## Films that contain germanium: calculated mean nearest-neighbour distance, ionisation energy and surface energy

For 18 films that contain germanium, the table reports the mean nearest-neighbour distance, ionisation energy and surface energy. All entries come from PBE calculations that we run in VASP 6.6.1.

```
crystal            crystal structure    film  mean nearest-neighbour distance (Å)  ionisation energy (eV)  surface energy (J/m²)
ZrGeTe4(110)                  Cmc2_1   7.7 Å                                 2.74                   4.726                  0.492
ZnGeN2(100)                   Pna2_1   8.3 Å                                 1.85                   5.506                  1.498
MgGeO3(001)                     C2/m  11.9 Å                                 1.88                   7.125                  0.858
Ge2N2O(010)                   Cmc2_1   8.8 Å                                 1.78                   6.582                  1.443
Si3GeO8(010)                    Cmmm   9.1 Å                                 1.77                   7.550                  1.050
SiGeO4(010)                     Cmmm  12.4 Å                                 1.81                   7.786                  0.872
Si4GePb(11-20)                  P3m1   8.1 Å                                 2.41                   4.776                  0.843
GeSnO4(001)                   P2_1/c   9.9 Å                                 1.90                   7.548                  1.176
Zn3Si2GeN6(10-10)               P31m   9.4 Å                                 1.79                   5.130                  1.031
Si2GeC(11-20)                    R3m   3.4 Å                                 1.94                   4.804                  0.438
K2Ge2CS(11-20)                  P3m1   7.0 Å                                 2.43                   1.677                 -0.283
Sc2GeTe2Se2(100)                Imm2   8.6 Å                                 2.68                   4.633                  0.203
GeO2(001)                       Pa-3   7.1 Å                                 1.84                   7.800                  1.164
GePb(110)                zinc blende   4.6 Å                                 2.77                   4.318                  0.396
GePb3C2(11-20)                  P3m1   8.0 Å                                 2.32                   4.191                  0.467
HfGeO4(100)                    I-4m2   5.8 Å                                 1.87                   6.406                  0.746
In2Ge2O7(110)                   C2/m  10.6 Å                                 1.85                   7.380                  0.741
GeSnN2(010)                     Ima2   3.9 Å                                 1.88                   4.949                  0.960
```

The ionisation energy and the mean nearest-neighbour distance run in opposite directions: where the ionisation energy is higher, the mean nearest-neighbour distance is usually smaller. GeSnO4(001) and Zn3Si2GeN6(10-10) illustrate a departure: the ionisation energy is 7.548 eV for GeSnO4(001) and 5.130 eV for Zn3Si2GeN6(10-10), but the mean nearest-neighbour distance of GeSnO4(001) (1.90 Å) is larger than that of Zn3Si2GeN6(10-10) (1.79 Å). The mean nearest-neighbour distance separates ZrGeTe4(110) (2.74 Å) from Si2GeC(11-20) (1.94 Å), even though their ionisation energy nearly matches (4.726 eV and 4.804 eV). The table spans ionisation energy values between 1.677 eV, for K2Ge2CS(11-20), and 7.800 eV, for GeO2(001). Averaged over the 8 crystals that contain oxygen, the ionisation energy is 7.272 eV. The other crystals give a mean of 4.471 eV.